This table holds longitudinal speed of sound and shear modulus for 11 crystals of space group Cmcm. The values come from PBEsol calculations run in VASP.

| crystal | longitudinal speed of sound (km/s) | shear modulus (GPa) |
|---|---|---|
| Si3Sn | 6.2 | 47.0 |
| MgMoO4 | 5.5 | 40.9 |
| SrCaZnN2 | 5.6 | 40.5 |
| MgVO3 | 7.4 | 34.7 |
| Al2Ni | 6.0 | 31.8 |
| VZnO3 | 6.5 | 28.0 |
| BaPd | 2.8 | 14.9 |
| K2CuP | 3.8 | 12.1 |
| K2AgAs | 3.2 | 11.9 |
| InBr | 2.6 | 9.8 |
| Na2Li | 3.6 | 2.5 |

Crystals with a higher longitudinal speed of sound mostly have a higher shear modulus as well. Compare VZnO3 with MgMoO4. With 6.5 km/s, VZnO3 has a higher longitudinal speed of sound than MgMoO4 (5.5 km/s), and still its shear modulus of 28.0 GPa is lower than that of MgMoO4, which is 40.9 GPa.

A mean longitudinal speed of sound of 6.5 km/s holds for the 3 crystals that contain oxygen, compared with 4.2 km/s for the others. MgVO3 tops the table in longitudinal speed of sound with 7.4 km/s, while InBr comes last with 2.6 km/s.